A table of elastic constant C12 and Debye temperature for crystals that contain sulfur

What follows is a table of 8 crystals that contain sulfur together with their elastic constant C12 and Debye temperature. The values are not measured but calculated, using PBE as implemented in VASP. Unlike the other columns, the mean atomic mass requires no calculation of this kind, since it is fixed by the formula alone.

```
crystal     structure  mean atomic mass (u)  C12 (GPa)  elastic Debye temperature (K)
Hg4TeSe2S        P3m1                   140         35                         140.64
Li3SbS4         P-43m                    34          2                         188.37
Cd3HgSeS3        P3m1                    89         43                         189.96
Zr3PtS8          R-3m                    60         24                         263.19
Zn3Se2S         I-4m2                    64         27                         290.23
Mg2SeS           P3m1                    40         41                         294.65
CrAgS2            R3m                    56         45                         301.37
Al6Cd4SO12      I-43m                    36         79                         395.46
```

Of the crystals listed, Al6Cd4SO12 has the highest Debye temperature, 395.46 K, and Hg4TeSe2S the lowest, at 140.64 K. A tendency can be seen between the two properties, in that a higher elastic constant C12 usually comes with a higher Debye temperature.

The tendency does not hold everywhere. Compared with Zr3PtS8, Hg4TeSe2S has the higher elastic constant C12 (35 GPa against 24 GPa) but a Debye temperature that is lower, 140.64 K against 263.19 K. The comparison of Cd3HgSeS3 with Zn3Se2S also runs against the trend. With an elastic constant C12 of 43 GPa, Cd3HgSeS3 exceeds the 27 GPa of Zn3Se2S and thus has the higher elastic constant C12, but its Debye temperature (189.96 K) is lower than the value of 290.23 K obtained for Zn3Se2S.